# Calculated elastic constant C12, elastic constant C13, formation energy and Debye temperature for crystals that contain yttrium

The table lists the elastic constant C12, elastic constant C13, formation energy and Debye temperature of 14 crystals that contain yttrium, calculated with MACE-MPA-0 in MACE 0.3.16.

```json
[
  {"crystal": "Y2Se2S (P-6m2)", "C12 (GPa)": 67.1, "C13 (GPa)": -1.5, "formation energy (eV/atom)": -1.71, "elastic Debye temperature (K)": 210.7},
  {"crystal": "Y2GaTlO6 (R3)", "C12 (GPa)": 123.4, "C13 (GPa)": 96.4, "formation energy (eV/atom)": -2.48, "elastic Debye temperature (K)": 375.8},
  {"crystal": "Y2CuO4 (I4/mmm)", "C12 (GPa)": 147.6, "C13 (GPa)": 69.6, "formation energy (eV/atom)": -2.81, "elastic Debye temperature (K)": 451.0},
  {"crystal": "YScGaN3 (P3m1)", "C12 (GPa)": 122.7, "C13 (GPa)": 85.0, "formation energy (eV/atom)": -1.18, "elastic Debye temperature (K)": 536.9},
  {"crystal": "YZrCo6B4 (P6/mmm)", "C12 (GPa)": 151.5, "C13 (GPa)": 157.6, "formation energy (eV/atom)": -0.51, "elastic Debye temperature (K)": 596.6},
  {"crystal": "Y2Te2Se (P-6m2)", "C12 (GPa)": 47.0, "C13 (GPa)": 6.5, "formation energy (eV/atom)": -1.41, "elastic Debye temperature (K)": 186.1},
  {"crystal": "Y2SnPbO6 (R-3)", "C12 (GPa)": 106.3, "C13 (GPa)": 51.9, "formation energy (eV/atom)": -2.53, "elastic Debye temperature (K)": 353.1},
  {"crystal": "YGa2 (P6/mmm)", "C12 (GPa)": 39.6, "C13 (GPa)": 48.4, "formation energy (eV/atom)": -0.68, "elastic Debye temperature (K)": 353.1},
  {"crystal": "YCo3Ir2 (P6/mmm)", "C12 (GPa)": 106.4, "C13 (GPa)": 113.2, "formation energy (eV/atom)": -0.20, "elastic Debye temperature (K)": 330.3},
  {"crystal": "Y2TeO6 (R-3)", "C12 (GPa)": 28.6, "C13 (GPa)": -23.2, "formation energy (eV/atom)": -2.60, "elastic Debye temperature (K)": 336.2},
  {"crystal": "Y2ScGaO6 (R3)", "C12 (GPa)": 136.0, "C13 (GPa)": 102.3, "formation energy (eV/atom)": -3.18, "elastic Debye temperature (K)": 502.1},
  {"crystal": "Y2ScGaN4 (R3m)", "C12 (GPa)": 122.3, "C13 (GPa)": 93.2, "formation energy (eV/atom)": -1.29, "elastic Debye temperature (K)": 537.6},
  {"crystal": "YNbNi2Sn2 (R3m)", "C12 (GPa)": 75.4, "C13 (GPa)": 78.9, "formation energy (eV/atom)": -0.49, "elastic Debye temperature (K)": 347.7},
  {"crystal": "GdY2N3 (P-3m1)", "C12 (GPa)": 82.7, "C13 (GPa)": 79.2, "formation energy (eV/atom)": -1.71, "elastic Debye temperature (K)": 544.0}
]
```

Where the Debye temperature is higher, the elastic constant C12 is usually higher too. Compare GdY2N3 and Y2GaTlO6: the Debye temperature of GdY2N3 is higher (544.0 K against 375.8 K), but its elastic constant C12 is lower (82.7 GPa against 123.4 GPa). YGa2 and YCo3Ir2 are another exception: YGa2 has the higher Debye temperature (353.1 K against 330.3 K), but its elastic constant C12 is lower (39.6 GPa against 106.4 GPa). Similar Debye temperature does not mean similar elastic constant C12: YCo3Ir2 and Y2TeO6 have 330.3 K and 336.2 K, but 106.4 GPa and 28.6 GPa. Averaged over the 3 crystals that contain nitrogen, the Debye temperature is 539.5 K. For the others it is 367.5 K.